The 9 point defects in crystals that contain iron in the table were treated with PBEsol in VASP 6.6.1, and their density of states near the Fermi level and maximum atomic spin moment are given as calculated.

| crystal | crystal structure | defect | DOS within 0.4 eV of the Fermi level (states/eV per atom) | max. spin moment of an atom (μB) |
|---|---|---|---|---|
| VFe2Sn | Heusler | 12.5% Sb | 1.04 | 1.226 |
| Fe2B | I4/mcm | 6.25% Ga | 0.86 | 1.763 |
| FeCo5 | P-6m2 | 2.22% Ni | 1.20 | 2.151 |
| RbFe2Bi2 | I4/mmm | 10% Sb | 0.54 | 2.238 |
| FeNi | P4/mmm | 25% Cu | 0.82 | 2.549 |
| FeCu2Se2S | P3m1 | Fe-on-Cu antisite (next to 4 S), cell of 36 atoms | 0.51 | 2.796 |
| FePd | R-3m | 25% Ni | 0.96 | 2.798 |
| FeRu2Sn | Heusler | Ru vacancy, cell of 31 atoms | 0.77 | 3.037 |
| LuScFe4O8 | C2/m | Lu interstitial, cell of 29 atoms | 0.44 | 3.677 |

Crystals with a larger maximum atomic spin moment tend to have a lower density of states near the Fermi level. Compared with RbFe2Bi2 with 10% Sb, FePd with 25% Ni has a larger maximum atomic spin moment (2.798 μB against 2.238 μB) but a higher density of states near the Fermi level (0.96 states/eV per atom against 0.54 states/eV per atom), contrary to the trend. Another counterexample concerns the Ru vacancy in FeRu2Sn and the Fe-on-Cu antisite in FeCu2Se2S. Although the Ru vacancy in FeRu2Sn has the larger maximum atomic spin moment of the two (3.037 μB versus 2.796 μB), its density of states near the Fermi level is higher (0.77 states/eV per atom versus 0.51 states/eV per atom).